Table of refractive index and mean nearest-neighbour distance for crystals that contain phosphorus

This table gives the refractive index and mean nearest-neighbour distance of 9 crystals that contain phosphorus. The values are results of calculations with r2SCAN+D4 in the unnamed code.

```
crystal     structure  long-wavelength refractive index  mean nearest-neighbour distance (Å)
SiBPN4             R3                               1.9                                 1.49
Al4GaAsP4         R3m                               2.8                                 2.37
Li4PH          I4_1/a                               2.4                                 1.99
RbPF6             R-3                               1.4                                 1.78
Zn2GaPN4          I-4                               2.3                                 1.78
Ga2BP3           Imm2                               3.1                                 2.11
Al4AsP3          Amm2                               2.7                                 2.37
AlGa3As2P2         Cm                               3.1                                 2.38
GaP              R-3m                               3.3                                 2.28
```

Crystals with a larger mean nearest-neighbour distance tend to have a higher refractive index as well. The rule is not strict. Not every pair follows this. Al4AsP3 has a mean nearest-neighbour distance of 2.37 Å, and Ga2BP3 one of 2.11 Å. The refractive index of Al4AsP3 is lower, however, at 2.7 compared with 3.1. The mean nearest-neighbour distance reaches its maximum for AlGa3As2P2 and its minimum for SiBPN4. The two values are 2.38 Å and 1.49 Å.